### Calculated minimum direct gap and electron affinity of films with (10-10) faces

The following values of minimum direct gap and electron affinity were obtained from HSEsol calculations in VASP for 10 films with (10-10) faces. Prior to the calculations, each crystal structure had been relaxed with PBEsol.

```
crystal	crystal structure	film	minimum direct gap (eV)	electron affinity (eV)
C(10-10)	P6_3/mmc	6.5 Å, H-capped	3.111	0.794
SnC(10-10)	P6_3mc	6.2 Å, H-capped	3.097	2.083
ZnSe(10-10)	wurtzite	13.8 Å	2.677	3.651
ZnO(10-10)	wurtzite	11.2 Å	2.420	4.616
Al6SeC3S2(10-10)	P31m	10.4 Å	2.321	2.990
Si(10-10)	P6_3/mmc	10.0 Å, H-capped	1.437	3.556
GaSb(10-10)	wurtzite	14.9 Å	1.182	3.921
In3Sb2As(10-10)	–	12 Å, As at the surface	1.071	4.146
InN(10-10)	wurtzite	9.2 Å	1.012	4.760
In3Sb2P(10-10)	–	12 Å, P at the surface	0.946	4.385
```

Crystals with a larger minimum direct gap tend to have a smaller electron affinity. The tendency does not hold for every pair. For ZnO(10-10), the minimum direct gap is larger than for GaSb(10-10) (2.420 eV and 1.182 eV), but the electron affinity is larger (4.616 eV and 3.921 eV). For the 3 crystals that contain indium, the minimum direct gap averages 1.010 eV. The other crystals average 2.321 eV. Among these crystals, the minimum direct gap of C(10-10) is the largest, at 3.111 eV. That of In3Sb2P(10-10) is the smallest, at 0.946 eV.